Calculated volume per atom, band gap and formation energy for crystals of space group P-1

Below you'll find the volume per atom, band gap and formation energy of 10 crystals of space group P-1. Everything was calculated in VASP at the PBEsol level. Just to be clear, the mean atomic mass comes from the formula, not from the calculations.

| crystal | volume per atom (Å³) | band gap (eV) | mean atomic mass (u) | formation energy (eV/atom) |
|---|---|---|---|---|
| AgAuPt3 | 15.66 | 0.00 | 178.02 | 0.042 |
| Zr4TaNbW2C8 | 11.52 | 0.00 | 68.91 | -0.661 |
| NaSb3H2O9 | 13.10 | 1.67 | 35.62 | -1.323 |
| NaAs3H2O9 | 11.72 | 2.80 | 26.25 | -1.324 |
| K4PbO4 | 20.72 | 1.79 | 47.51 | -1.327 |
| KNaGa2O4 | 11.37 | 2.97 | 33.19 | -1.827 |
| NaP3H2O9 | 10.24 | 5.47 | 17.46 | -1.999 |
| Li4GeO4 | 9.81 | 3.97 | 18.27 | -2.047 |
| CaGe2O5 | 11.39 | 2.68 | 33.17 | -2.208 |
| LaB2ClO4 | 13.27 | 4.64 | 32.50 | -2.795 |

Band gap decreases step by step as one element moves down its group: NaP3H2O9 5.47 eV, NaAs3H2O9 2.80 eV, NaSb3H2O9 1.67 eV. Crystals with a higher mean atomic mass mostly have a smaller band gap. K4PbO4 and NaSb3H2O9 don't follow the trend. The mean atomic mass of K4PbO4 is 47.51 u, that of NaSb3H2O9 35.62 u, yet K4PbO4 has the larger band gap: 1.79 eV against 1.67 eV.